## Computed band gaps for crystals of space group I-4m2 that contain tellurium

I calculated the band gaps of 8 crystals of space group I-4m2 that contain tellurium with LDA, using Quantum ESPRESSO 7.5, and collect the results in the table below. Unlike the other columns, the mean atomic mass is not a result of the calculations but is fixed by the formula.

| crystal | band gap (eV) | mean atomic mass (u) |
|---|---|---|
| Zn4CdTe5 | 1.05 | 101.2 |
| Mg2CdHg2Te5 | 0.46 | 120.0 |
| Zn5TeS4 | 1.02 | 58.3 |
| ZnCd2Te3 | 0.73 | 112.2 |
| Hg3Te2Se | 0.00 | 156.0 |
| Mg2ZnTe3 | 1.77 | 82.8 |
| CaMoTe2Cl | 0.00 | 85.3 |
| ZnHg2Te3 | 0.00 | 141.6 |

Splitting the table, the 5 crystals that contain zinc average 0.91 eV in band gap, while the others average 0.15 eV. On the whole, the mean atomic mass falls as the band gap rises: where the band gap is larger, the mean atomic mass is mostly lower. The trend breaks down for Mg2CdHg2Te5 relative to CaMoTe2Cl. Its band gap is larger, at 0.46 eV against 0.00 eV, but its mean atomic mass is higher, at 120.0 u against 85.3 u.